The table below lists the formation energy, band gap and density of 7 crystals that contain strontium, all calculated with PBEsol in ABINIT.

\begin{tabular}{lrrr}
\hline
crystal & formation energy (eV/atom) & band gap (eV) & density (g/cm³) \\
\hline
Sr2TaGaO6 (I4/m) & -2.8758 & 4.2 & 7.1 \\
SrPd (Cmcm) & -0.5380 & 0.0 & 6.2 \\
Sr2TiSnO6 (P4/mmm) & -2.7481 & 1.9 & 5.8 \\
Sr2TiSnO6 (Pmm2) & -2.7496 & 2.4 & 5.7 \\
SrZrTeO2 (P4/mmm) & -2.2251 & 1.5 & 5.4 \\
SrZn2AsP (P3m1) & -0.6788 & 0.5 & 5.2 \\
SrCaH4 (P4/mmm) & -0.5543 & 0.0 & 2.5 \\
\hline
\end{tabular}

The formation energy and the band gap tend to run against each other. Where the formation energy is higher, the band gap is mostly smaller. Grouping by whether they contain oxygen, we find a mean band gap of 2.5 eV for the 4 that do and 0.2 eV for those that do not. As a rule, band gaps from PBEsol fall below the measured ones. It should be said that such calculations cannot tell us whether each of these crystals can actually be made. Some are known only on paper.